# Comparing crystals of four elements by maximum atomic spin moment and band gap on the k-point mesh

The following table holds results for 15 crystals of four elements, namely their maximum atomic spin moment and band gap on the k-point mesh. These were computed with r2SCAN in VASP. The crystal structures used here were relaxed beforehand with PBE+U. Gaps under 0.1 eV are given as zero.

| crystal | structure | max. spin moment of an atom (μB) | gap on the k-point mesh (eV) |
|---|---|---|---|
| Mg4V6WO16 | I-43m | 1.87 | 0.4 |
| NaLuVO4 | Pbcm | 0.95 | 0.9 |
| K3ScCo2O6 | Pnnm | 2.80 | 1.4 |
| Li4TiV3O8 | P-1 | 2.20 | 0.0 |
| CsV2InO7 | P2/c | 0.00 | 2.5 |
| V5CrO9F3 | Amm2 | 2.88 | 0.4 |
| RbVMnO4 | R-3 | 4.45 | 2.0 |
| Nb6FePb2O18 | R3 | 3.58 | 1.2 |
| MgCoBO4 | Ccc2 | 2.83 | 0.6 |
| Cs2Co3CuF12 | R-3m | 3.11 | 0.1 |
| BaHfFe2O6 | R-3c | 4.07 | 1.9 |
| ZnTl2FeF7 | Imma | 4.27 | 2.2 |
| RbV2TlO6 | Pm | 0.00 | 2.5 |
| Li5Ni3As4O16 | Pm | 1.65 | 0.0 |
| LaNbMn2O6 | Pc | 4.55 | 1.6 |

Among the crystals, 3 contain iron. Their mean maximum atomic spin moment is 3.97 μB, compared with 2.27 μB for the remaining ones. Knowing the band gap on the k-point mesh of a crystal in this set says little about its maximum atomic spin moment.